# Volume per atom, band gap and formation energy across crystals that contain oxygen

We ran PBEsol calculations in the unnamed code on 11 crystals that contain oxygen, and the table shows the resulting volume per atom, band gap and formation energy. The mean atomic mass in the table was not calculated but simply worked out from each formula.

```
crystal	volume per atom (Å³)	band gap (eV)	formation energy (eV/atom)	mean atomic mass (u)
Sc3ZnO (Pm-3m)	16.030	0.000	-1.478	43.25
LaGdCuO4 (Cmcm)	13.296	0.000	-2.690	60.53
Rb6MnO4 (P6_3mc)	21.564	0.000	-1.111	57.43
CrRe2MoO12 (I4/mmm)	12.837	0.000	-1.707	44.52
Ta2Al3N3O4 (I-4m2)	11.733	0.000	-1.436	45.74
ZnO (P6_3mc)	11.769	0.630	-1.464	40.69
SrZrAl2O6 (P4/mmm)	9.964	1.737	-3.026	32.88
TiGeO3 (cubic perovskite)	11.303	2.031	-2.065	33.70
LaNbO4 (C2/m)	16.515	3.219	-3.078	49.30
SrTiO3 (R-3)	12.998	3.716	-3.141	36.70
LaYGa2O6 (R32)	11.324	3.862	-2.749	46.33
```

There is a general tendency for the formation energy to be lower in crystals whose band gap is larger, with some exceptions. The tendency does not hold for ZnO and LaGdCuO4. Although the band gap of ZnO is larger (0.630 eV against 0.000 eV), its formation energy is higher than that of LaGdCuO4 (−1.464 eV/atom against −2.690 eV/atom).